**Values of maximum atomic spin moment and maximum gap near the Fermi level calculated for point defects in crystals that contain titanium**

For 9 point defects in crystals that contain titanium, the maximum atomic spin moment and maximum gap near the Fermi level were calculated with r2SCAN. The calculations were performed with VASP, and the results are collected in the table. Structural relaxation was carried out with PBE before the calculations reported here.

```
crystal       crystal structure                                             defect  max. spin moment of an atom (μB)  max. gap near the Fermi level (eV)
Sr3Ti2SnO9               P4/mmm                          N-doped, cell of 30 atoms                              0.51                                1.49
TiO2                     P2_1/c                                             25% Nb                              0.29                                2.49
Ba2ZrTiO6                  P4mm                                            16.7% N                              0.55                                0.63
Ba2TiSnO6                 Fm-3m                       Ba vacancy, cell of 29 atoms                              0.14                                2.93
TiMnO3                      R3c                       Ti vacancy, cell of 39 atoms                              4.42                                0.33
Ti2Pb4Sb2O13               Imm2                       Sb vacancy, cell of 41 atoms                              0.52                                0.94
PbTiO3                     P4mm                         Cl-doped, cell of 30 atoms                              0.28                                2.39
BaTiO3                   C222_1  Ti-on-Ba antisite (site 1 of 2), cell of 30 atoms                              0.81                                2.38
TiWO5                    Pmc2_1          O vacancy (site 5 of 5), cell of 27 atoms                              0.58                                2.29
```

Of the crystals listed, the Ba vacancy in Ba2TiSnO6 has the largest maximum gap near the Fermi level (2.93 eV) and the Ti vacancy in TiMnO3 the smallest maximum gap near the Fermi level (0.33 eV). Where the maximum atomic spin moment is larger, the maximum gap near the Fermi level is mostly smaller. One deviation from the trend is found when the Ti-on-Ba antisite in BaTiO3 is compared with the Sb vacancy in Ti2Pb4Sb2O13: with a larger maximum atomic spin moment (0.81 μB against 0.52 μB), the Ti-on-Ba antisite in BaTiO3 nevertheless has a maximum gap near the Fermi level that is larger (2.38 eV against 0.94 eV).